Calculated formation energy, elastic constant C12 and Young's modulus for crystals of space group P-4m2

The table lists the formation energy, elastic constant C12 and Young's modulus of 12 crystals of space group P-4m2, calculated with PET-OMAD-S in UPET 0.3.1.

| crystal | formation energy (eV/atom) | C12 (GPa) | Young's modulus (GPa) |
|---|---|---|---|
| CsKMgTe2 | -0.7233 | 14.76 | 20 |
| Be4Te3Se | -0.4410 | 21.63 | 103 |
| Ga2SbP | -0.2037 | 21.92 | 86 |
| Zn6Te5Se | -0.4386 | 22.20 | 61 |
| In6SbAs2P3 | -0.1609 | 26.85 | 65 |
| Cd2SeS | -0.5942 | 34.46 | 41 |
| AlInP2 | -0.3747 | 35.04 | 88 |
| GeSn4C3 | 0.6939 | 57.49 | 125 |
| Ga4SbP2N | -0.1751 | 58.22 | 101 |
| Zr2Al3In3 | -0.3286 | 72.82 | 100 |
| ScZnInC2 | 0.5210 | 88.81 | 125 |
| WSiC2 | 0.2823 | 125.70 | 68 |

The elastic constant C12 ranges from 14.76 GPa for CsKMgTe2 to 125.70 GPa for WSiC2. As a tendency, the formation energy increases with the elastic constant C12, so crystals with a higher elastic constant C12 mostly show a higher formation energy. The tendency does not hold for Cd2SeS and Ga2SbP. Although the elastic constant C12 of Cd2SeS is higher (34.46 GPa against 21.92 GPa), its formation energy is lower (-0.5942 eV/atom against -0.2037 eV/atom). The tendency also fails for Zr2Al3In3 and In6SbAs2P3. Although Zr2Al3In3 has the higher elastic constant C12, 72.82 GPa against 26.85 GPa for In6SbAs2P3, its formation energy of -0.3286 eV/atom is lower than that of In6SbAs2P3, which is -0.1609 eV/atom. On average, the elastic constant C12 is 90.67 GPa for the 3 crystals that contain carbon and 34.21 GPa for the rest.